## Calculated heat capacity at 300 K and Debye temperature of crystals of the Cu3Au type

Calculated values of the heat capacity at 300 K and Debye temperature are presented for 14 crystals of the Cu3Au type. The calculations were carried out with UPET at the PET-OMAD-S level. The mean atomic mass listed in the table is obtained from the composition alone and not from the calculations.

| crystal | mean atomic mass (u) | isobaric heat capacity at 300 K (J/(K·mol of atoms)) | elastic Debye temperature (K) |
|---|---|---|---|
| CuAu3 | 163.6 | 25.52 | 190.02 |
| LaIn3 | 120.8 | 25.50 | 211.17 |
| CuIr3 | 160.1 | 24.53 | 343.15 |
| TiIr3 | 156.1 | 24.03 | 430.42 |
| NbZn3 | 72.3 | 24.27 | 397.88 |
| ZrIr3 | 167.0 | 24.16 | 383.26 |
| LiAl3 | 22.0 | 22.58 | 559.96 |
| TiAl3 | 32.2 | 22.46 | 546.73 |
| Cu3Au | 96.9 | 24.80 | 280.97 |
| NiMo3 | 86.6 | 24.46 | 340.52 |
| PdRu3 | 102.4 | 24.14 | 508.60 |
| HfIr3 | 188.8 | 24.39 | 361.81 |
| AgAu3 | 174.7 | 25.47 | 169.01 |
| AgPd3 | 106.8 | 24.62 | 258.85 |

The Debye temperature and the heat capacity at 300 K broadly move in opposite directions: where the former is higher, the latter is usually lower. Comparing CuAu3 with AgAu3 illustrates a departure from the trend. With a Debye temperature of 190.02 K against 169.01 K, CuAu3 might be expected to follow the pattern, yet its heat capacity at 300 K of 25.52 J/(K·mol of atoms) is higher than the 25.47 J/(K·mol of atoms) found for AgAu3.